Table contents: volume per atom, Debye temperature and shear modulus of 9 crystals that contain copper, from SevenNet-0 calculations performed with SevenNet 0.13.0.

```
crystal             volume per atom (Å³)  elastic Debye temperature (K)  shear modulus (GPa)
In2CuAg4Pd (Pmm2)                   17.7                         167.28                16.21
HfCu2Si2 (I4/mmm)                   14.2                         281.75                34.79
Al5Ni3CuIr (P4mm)                   12.8                         280.09                27.68
Al3Co2CuRu2 (P2/m)                  12.7                         403.32                60.23
CoCu2Mo (Amm2)                      12.6                         314.55                43.98
CoCu6Ag (P4/mmm)                    12.6                         282.77                34.70
Co2CuRu (Cm)                        11.9                         281.55                35.73
Mn2CuO3 (I4/mmm)                    10.6                         367.26                33.16
ZnAl4CuO8 (F-43m)                    9.8                         634.35                73.23
```

The largest volume per atom is found for In2CuAg4Pd, the smallest volume per atom for ZnAl4CuO8. A higher Debye temperature is mostly accompanied by a smaller volume per atom. Compared with Co2CuRu, Al3Co2CuRu2 has a higher Debye temperature (403.32 K against 281.55 K), while its volume per atom is larger (12.7 Å³ against 11.9 Å³).